### Films that contain strontium: band gap and mean nearest-neighbour distance

Please find below the band gap and mean nearest-neighbour distance of 16 films that contain strontium, which I calculated with PBEsol in the unnamed code.

| crystal | crystal structure | film | band gap (eV) | mean nearest-neighbour distance (Å) |
|---|---|---|---|---|
| Ba2Sr6Ca(10-11) | – | 10 Å, Ca at the surface | 0.00 | 3.96 |
| SrLa(11-20) | WC type | 9.6 Å | 0.00 | 3.59 |
| Sr2MgSb2(100) | Cmc2_1 | 9.5 Å | 0.63 | 2.97 |
| Sr3P2(10-10) | P-3m1 | 8.8 Å | 0.00 | 2.91 |
| Ba3Sr2Mo15Te15(0001) | – | 11 Å, Sr at the surface | 0.00 | 2.78 |
| SrZnAu5(100) | I-4m2 | 10.7 Å | 0.00 | 2.77 |
| SrCuAs(11-20) | P6_3/mmc | 8.4 Å | 0.54 | 2.57 |
| Sr2NF(001) | Fd-3m | 7.9 Å | 0.92 | 2.53 |
| Sr2N(11-20) | R-3m | 5.7 Å | 0.00 | 2.37 |
| Sr2CoCu2S2O2(100) | I4/mmm | 5.7 Å | 0.00 | 2.19 |
| Sr2SnO4(110) | Cmce | 13.0 Å | 2.39 | 2.14 |
| Sr2ScBiO6(11-20) | R-3 | 11.6 Å | 1.28 | 2.11 |
| Sr2TaGaO6(100) | I4/m | 8.3 Å | 3.07 | 2.02 |
| SrTa2O6(11-20) | P-31m | 10.6 Å | 4.19 | 1.97 |
| KSrCO3F(11-20) | P-6m2 | 7.8 Å | 3.65 | 1.82 |
| SrO2(100) | Cmcm | 7.7 Å | 2.47 | 1.80 |

Crystals with a larger mean nearest-neighbour distance tend, on the whole, to have a smaller band gap. An exception can be seen in Sr2MgSb2(100), whose mean nearest-neighbour distance (2.97 Å) is larger than that of Sr2N(11-20) (2.37 Å), while its band gap (0.63 eV) is larger than that of Sr2N(11-20) (0.00 eV). The tendency does not hold for SrCuAs(11-20) and Sr2CoCu2S2O2(100) either. Of these two, SrCuAs(11-20) has the larger mean nearest-neighbour distance (2.57 Å versus 2.19 Å), and yet its band gap of 0.54 eV is larger than that of Sr2CoCu2S2O2(100), which is 0.00 eV. The 7 crystals that contain oxygen have a mean band gap of 2.44 eV, the others one of 0.23 eV.